Calculated mean nearest-neighbour distance and surface energy are given below for 8 films with (101) faces. All values were obtained with PET-MAD-S 1.6 using UPET 0.3.1.

\begin{tabular}{lrrrr}
\hline
crystal & crystal structure & film & mean nearest-neighbour distance (Å) & surface energy (J/m²) \\
\hline
Mn2B(101) & I4/mcm & 8.0 Å & 2.064 & 3.862 \\
W2B(101) & I4/mcm & 5.4 Å & 2.303 & 3.553 \\
Ta2Co(101) & I4/mcm & 3.9 Å & 2.414 & 2.930 \\
LaRu2P2(101) & I4/mmm & 7.6 Å & 2.458 & 1.638 \\
CuO(101) & P4\_2/mmc & 5.1 Å & 1.827 & 0.667 \\
BaZn2As2(101) & I4/mmm & 3.9 Å & 2.582 & 0.596 \\
PtPb4(101) & P4/nbm & 8.9 Å & 2.804 & 0.489 \\
In2CdSe4(101) & I-42m & 5.3 Å & 2.509 & 0.470 \\
\hline
\end{tabular}

In terms of surface energy, Mn2B(101) comes top with 3.862 J/m² and In2CdSe4(101) bottom with 0.470 J/m². The mean nearest-neighbour distance and the surface energy tend to move in opposite directions across the table. W2B(101) does not follow this pattern: its surface energy is higher than that of CuO(101) (3.553 J/m² against 0.667 J/m²), yet its mean nearest-neighbour distance is larger (2.303 Å against 1.827 Å).